The table lists the minimum direct gap and density of 11 crystals that contain niobium. All values come from calculations with PBEsol in VASP.

```
crystal            structure  minimum direct gap (eV)  density (g/cm³)
Nb2CuBiO6               Pmm2                      0.4            7.693
Ta3NbN4                   C2                      0.7           13.477
YNbNi2Sn2                R3m                      0.8            7.822
NbRhGe          half-Heusler                      1.0            8.652
NbInGe2O6             P4/mmm                      1.6            5.687
Mg2ScNbO6             P4/mmm                      1.7            3.775
Ba3Nb2PbO9             P-3m1                      2.1            6.671
SrZr2Nb2Pb2O12          R-3m                      2.2            6.662
K2Li2Ta3NbO12             R3                      2.7            6.215
Sr2NbAlO6              Fm-3m                      3.0            5.541
Li2TaNbO6               Amm2                      3.4            4.577
```

Crystals with a higher density tend to have a smaller minimum direct gap, though not in every case. Compared with Mg2ScNbO6, K2Li2Ta3NbO12 has a higher density (6.215 g/cm³ against 3.775 g/cm³) and still a minimum direct gap that is larger (2.7 eV against 1.7 eV).

Likewise, NbRhGe has a higher density than Nb2CuBiO6 (8.652 g/cm³ against 7.693 g/cm³) and still a larger minimum direct gap (1.0 eV against 0.4 eV). Of all entries, Ta3NbN4 has the highest density (13.477 g/cm³) and Mg2ScNbO6 the lowest density (3.775 g/cm³).